## Crystals of four elements and their calculated formation energy and mean nearest-neighbour distance

All formation energy and mean nearest-neighbour distance values for the 17 crystals of four elements below were calculated in UPET 0.3.1 at the PET-OMat-S level.

| crystal | formation energy (eV/atom) | mean nearest-neighbour distance (Å) |
|---|---|---|
| Fe2Co4GePb (P4/mmm) | 0.0847 | 2.51 |
| NiPtIr3Si5 (P4mm) | -0.2769 | 2.57 |
| Al2Ga5In3As10 (Pm) | -0.3140 | 2.51 |
| TiSn3Te4S4 (R3m) | -0.4141 | 2.64 |
| YSc3InN5 (Cmmm) | -1.4203 | 2.27 |
| Ta5CrC3N3 (Imm2) | -0.6107 | 2.05 |
| ZrTiW2Si4 (Pmm2) | -0.2468 | 2.59 |
| B4AsPN2 (R3m) | -0.0782 | 1.71 |
| MgHg4SeS4 (R3m) | -0.3836 | 2.57 |
| Y2ScInN4 (R3m) | -1.2926 | 2.36 |
| Cu2ZnSnSe4 (I-4) | -0.3935 | 2.46 |
| HfNiSi2Ge2 (F222) | -0.0841 | 2.68 |
| BaHfBiSb (R3m) | -0.5756 | 3.11 |
| ZrHf2WC4 (C2/m) | -0.7370 | 2.26 |
| Ga3InAsP3 (Cm) | -0.3318 | 2.42 |
| ZnCdHgSe3 (C222_1) | -0.4933 | 2.60 |
| Rb2InAgCl6 (Fm-3m) | -1.5223 | 2.81 |

Among the entries, Fe2Co4GePb has the highest formation energy at 0.0847 eV/atom, while Rb2InAgCl6 has the lowest, at -1.5223 eV/atom. The mean nearest-neighbour distance and the formation energy show no clear relation to each other in this table. YSc3InN5 and ZrHf2WC4 have nearly the same mean nearest-neighbour distance, 2.27 Å and 2.26 Å, but clearly different values of the formation energy, -1.4203 eV/atom and -0.7370 eV/atom.